Below are 17 oxygen interstitials with their gap between filled and empty levels and maximum shift of a host atom. All values were calculated in the unnamed plane-wave code at the PBE level.

```
crystal      crystal structure                                                                       defect  gap between filled and empty levels (eV)  max. shift of a host atom (Å)
WMoO6                     P4mm                                             O interstitial, cell of 33 atoms                                      0.53                          0.218
Gd2O3                     Ia-3                                             O interstitial, cell of 41 atoms                                      0.00                          0.222
Al2O3                     C2/m                                             O interstitial, cell of 61 atoms                                      3.85                          0.329
TaAlN2O                     Cc                                             O interstitial, cell of 41 atoms                                      2.91                          0.347
CdTe               zinc blende                                             O interstitial, cell of 33 atoms                                      0.62                          0.513
GaIn4As5                  Imm2                                             O interstitial, cell of 31 atoms                                      0.00                          0.518
SiGe4Sn3                    Cm  O interstitial, −0.5% biaxial strain in the (11-20) plane, cell of 33 atoms                                      0.00                          0.569
AlGa2In3As6                 Cm                                             O interstitial, cell of 37 atoms                                      0.02                          0.581
Ba2ScSbO6               P4/mmm                                             O interstitial, cell of 41 atoms                                      0.87                          0.581
Be4Se3S                  P-43m                                             O interstitial, cell of 65 atoms                                      2.30                          0.673
LiNbO3                     R3c                                             O interstitial, cell of 41 atoms                                      2.89                          0.718
MnO                       R-3m   O interstitial, +4.5% biaxial strain in the (0001) plane, cell of 33 atoms                                      0.50                          0.725
CuAg3I4                  P-43m                                             O interstitial, cell of 33 atoms                                      0.91                          0.744
Zn4Te2SeS                   Cm                                             O interstitial, cell of 33 atoms                                      0.96                          0.793
Ba2MnO3                   C2/c                                             O interstitial, cell of 25 atoms                                      0.37                          1.020
Al2S3                     P6_1                                             O interstitial, cell of 31 atoms                                      2.93                          1.517
Mn2NiO3                  P-3m1                                             O interstitial, cell of 49 atoms                                      0.36                          1.638
```

Sorting by gap between filled and empty levels does not put the maximum shift of a host atom in any recognisable order. The 3 crystals that contain manganese have a mean maximum shift of a host atom of 1.128 Å, the others one of 0.595 Å. The O interstitial in Mn2NiO3 has the largest maximum shift of a host atom, at 1.638 Å. The O interstitial in WMoO6 has the smallest, at 0.218 Å.